Volume per atom and density of crystals of space group C2/m

For 8 crystals of space group C2/m, the table gives the volume per atom and density as calculated with EAM in LAMMPS.

```
crystal  volume per atom (Å³)  density (g/cm³)
FeNi                   11.295            8.420
Cu4Ag                  13.036            9.224
FeCo                   11.358            8.390
FeNi7                  10.976            8.826
WMo4                   15.726           11.988
WMo5                   15.709           11.691
Al2Cu                  13.720            4.741
AgAuPd2                15.732           13.660
```

Crystals with a larger volume per atom mostly have a higher density as well. An exception: Al2Cu, with a larger volume per atom than FeNi7 (13.720 Å³ against 10.976 Å³), has a density of 4.741 g/cm³, which is lower than the 8.826 g/cm³ of FeNi7. Definition: density = mean atomic mass / volume per atom. For mass in u and volume in Å³, the conversion factor to g/cm³ is 1.6605.